**Maximum gap near the Fermi level and distance to the site's neighbours of point defects in crystals that contain mercury**

The numbers below are calculated, not measured. They give maximum gap near the Fermi level and distance to the site's neighbours for 6 point defects in crystals that contain mercury, from PBE+D3(BJ) runs in Quantum ESPRESSO.

```json
[
  {"crystal": "Cd2Hg2I5Cl3", "crystal structure": "Pmm2", "defect": "Al-doped, cell of 24 atoms", "max. gap near the Fermi level (eV)": 0.866, "mean distance to neighbours (Å)": 2.5560},
  {"crystal": "HgO", "crystal structure": "Pnma", "defect": "Cl-doped, cell of 32 atoms", "max. gap near the Fermi level (eV)": 0.938, "mean distance to neighbours (Å)": 2.4612},
  {"crystal": "CdHgI4", "crystal structure": "P-4m2", "defect": "25% Te", "max. gap near the Fermi level (eV)": 0.581, "mean distance to neighbours (Å)": 2.8203},
  {"crystal": "Hg3TeS2", "crystal structure": "C2", "defect": "Br-doped, cell of 24 atoms", "max. gap near the Fermi level (eV)": 0.368, "mean distance to neighbours (Å)": 2.8233},
  {"crystal": "Hg3SeS2", "crystal structure": "C2", "defect": "P-doped, cell of 24 atoms", "max. gap near the Fermi level (eV)": 0.720, "mean distance to neighbours (Å)": 2.4253},
  {"crystal": "HgIBr", "crystal structure": "P-4m2", "defect": "12.5% Te", "max. gap near the Fermi level (eV)": 0.381, "mean distance to neighbours (Å)": 2.7192}
]
```

Crystals with a larger maximum gap near the Fermi level mostly have a smaller distance to the site's neighbours. It's a tendency, not a rule. Compare Al-doped Cd2Hg2I5Cl3 with P-doped Hg3SeS2. Al-doped Cd2Hg2I5Cl3 has a larger maximum gap near the Fermi level (0.866 eV against 0.720 eV). Its distance to the site's neighbours, though, is larger: 2.5560 Å against 2.4253 Å. The maximum gap near the Fermi level ranges from 0.368 eV for Br-doped Hg3TeS2 to 0.938 eV for Cl-doped HgO.